### Crystals of four elements: elastic constant C11, transverse speed of sound and maximum zone-centre phonon frequency without LO shift

The elastic constant C11, transverse speed of sound and maximum zone-centre phonon frequency without LO shift shown below were not measured but calculated, with Stillinger-Weber in LAMMPS 22 Jul 2025, for 9 crystals of four elements.

| crystal | C11 (GPa) | transverse speed of sound (km/s) | max. phonon at Γ, no LO shift (cm⁻¹) |
|---|---|---|---|
| Hg6Te3SeS2 (P31m) | 69.3 | 1.416 | 325.02 |
| Cd4HgTe4Se (R3m) | 73.8 | 1.789 | 234.49 |
| Cd4Hg2TeSe5 (P3m1) | 82.5 | 1.917 | 253.80 |
| Zn4CdTe2S3 (R3m) | 161.7 | 2.689 | 438.38 |
| Zn5CdSe2S4 (P3m1) | 125.1 | 2.693 | 455.44 |
| Zn3Cd3Se2S4 (P3m1) | 122.5 | 2.743 | 442.87 |
| Zn2Cd3SeS4 (R3m) | 126.6 | 2.789 | 442.94 |
| Zn5TeSeS3 (R3m) | 167.5 | 2.789 | 448.43 |
| Zn2Cd4TeS5 (P3m1) | 134.8 | 2.801 | 436.76 |

If we sort the table by transverse speed of sound, Zn2Cd4TeS5 comes out on top with 2.801 km/s, and Hg6Te3SeS2 sits at the bottom with 1.416 km/s. As a rule of thumb for this table, a higher transverse speed of sound mostly comes with a higher elastic constant C11, even if not every pair of crystals follows it.

The comparison of Zn3Cd3Se2S4 with Zn4CdTe2S3 goes against the trend. Although Zn3Cd3Se2S4 has the higher transverse speed of sound of the two, 2.743 km/s rather than 2.689 km/s, its elastic constant C11 is lower: 122.5 GPa against 161.7 GPa. If we separate the crystals that contain zinc from the others, we find a mean transverse speed of sound of 2.751 km/s for these 6 and 1.707 km/s for the remaining ones.